## Crystals that contain carbon and their density and volume per atom

We calculated the density and volume per atom of 20 crystals that contain carbon at the r2SCAN level with VASP. The values are listed in the table below.

```
crystal            density (g/cm³)  volume per atom (Å³)
SrAl2C2 (P-3m1)               3.89                14.125
TiTa2Nb2C5 (R-3m)             9.89                11.009
Si9C (I-4)                    2.49                17.647
NbGaC2 (P6_3mc)               5.72                13.540
LiInC (P6_3/mmc)              4.87                15.194
Si3C (C2/m)                   2.70                14.781
Zr4SeC2S (P-3m1)              6.49                16.001
Si8SnC (R3m)                  3.04                19.425
Nb5C6 (P6_3/mcm)              6.74                12.016
Ta3VC2 (P3m1)                13.01                13.144
ZrTa2C3 (P2_1/m)             11.57                11.704
TaSiC (P3_212)               10.23                11.964
MoSiC2 (P3m1)                 5.32                11.556
CaCN2 (P6_3/mmc)              2.28                14.570
SnCO4 (P321)                  3.71                14.524
TiNb3CN3 (P4/mmm)             7.46                10.595
TaNb2CN2 (P-3m1)             10.30                10.931
Zr3Hf3C4 (P3m1)               9.20                15.474
Ta2NbC3 (C2/m)               12.14                11.185
ZrSi3Ge2C2 (Amm2)             4.34                16.493
```

Across the table, the density is highest for Ta3VC2 (13.01 g/cm³) and lowest for CaCN2 (2.28 g/cm³). Crystals with a higher density generally have a smaller volume per atom, although the trend is not without exceptions. Ta3VC2 and TiNb3CN3 provide a counterexample. The density of Ta3VC2 is higher (13.01 g/cm³ against 7.46 g/cm³), but the volume per atom of Ta3VC2 is larger (13.144 Å³ against 10.595 Å³). That Ta3VC2 is denser than TiNb3CN3 in spite of its larger volume per atom is explained by the heavier atoms of Ta3VC2: its mean atomic mass is 103.0 u, against 47.6 u. With density defined as mean atomic mass over volume per atom, this is sufficient to reverse the order. The mean density is 11.19 g/cm³ for the 6 crystals that contain tantalum and 4.88 g/cm³ for those that do not.